The table below lists electron affinity and surface energy for 11 films with (010) faces that contain oxygen. These are calculated values, obtained with r2SCAN using the unnamed code.

| crystal | crystal structure | film | electron affinity (eV) | surface energy (J/m²) |
|---|---|---|---|---|
| KClO3(010) | P2_1/m | 16.8 Å | 1.255 | 0.236 |
| CuWO4(010) | P2/c | 5.5 Å | 6.472 | 0.401 |
| V2Mn2O7(010) | C2/m | 8.5 Å | 4.411 | 0.749 |
| MgVO3(010) | Cmcm | 5.1 Å | 3.244 | 0.882 |
| ScIn2Cu3O6(010) | C2/m | 9.8 Å | 3.491 | 1.060 |
| PbO2(010) | Pbcn | 11.9 Å | 7.122 | 1.064 |
| ScTaO4(010) | C2/c | 10.8 Å | 2.662 | 1.192 |
| Ag2O3(010) | Fdd2 | 6.5 Å | 6.547 | 1.225 |
| SiGeO4(010) | Cmmm | 9.2 Å | 5.043 | 1.358 |
| HfO2(010) | Pnma | 9.9 Å | 3.350 | 1.470 |
| Cd2SiO4(010) | Pbam | 4.9 Å | 4.066 | 1.488 |

I could not see any consistent connection between the electron affinities and the surface energies in this set. The electron affinity is largest for PbO2(010), with 7.122 eV, and smallest for KClO3(010), with 1.255 eV. With electron affinities of 6.472 eV and 6.547 eV, CuWO4(010) and Ag2O3(010) are very close in electron affinity. Their surface energies, 0.401 J/m² and 1.225 J/m², are not.